### Maximum zone-centre phonon frequency without LO shift, mean nearest-neighbour distance and minimum optical phonon frequency in crystals of space group Cmmm, calculated values

This table covers 9 crystals of space group Cmmm. It shows the maximum zone-centre phonon frequency without LO shift, mean nearest-neighbour distance and minimum optical phonon frequency of each. The values were computed with PBE, using Quantum ESPRESSO 7.5.

| crystal | max. phonon at Γ, no LO shift (cm⁻¹) | mean nearest-neighbour distance (Å) | min. optical phonon at Γ (cm⁻¹) |
|---|---|---|---|
| ZnAg3 | 182.68 | 2.8806 | 35.8 |
| TaMo | 214.16 | 2.7639 | 167.1 |
| NbMo | 240.06 | 2.7786 | 189.9 |
| TiSi | 352.87 | 2.6399 | 122.5 |
| MgZnF4 | 488.17 | 2.0282 | 79.8 |
| ScSbO4 | 721.96 | 2.0239 | 122.7 |
| HfSn3O8 | 726.49 | 2.0931 | 96.8 |
| ZrHfO4 | 759.55 | 2.1069 | 107.0 |
| Zr2HfTiO8 | 766.17 | 2.0372 | 48.0 |

Crystals with a higher maximum zone-centre phonon frequency without LO shift mostly have a smaller mean nearest-neighbour distance. This is a tendency, not a strict rule. An exception: ZrHfO4 has a maximum zone-centre phonon frequency without LO shift of 759.55 cm⁻¹, above the 488.17 cm⁻¹ of MgZnF4. Its mean nearest-neighbour distance, 2.1069 Å, is larger than the 2.0282 Å of MgZnF4.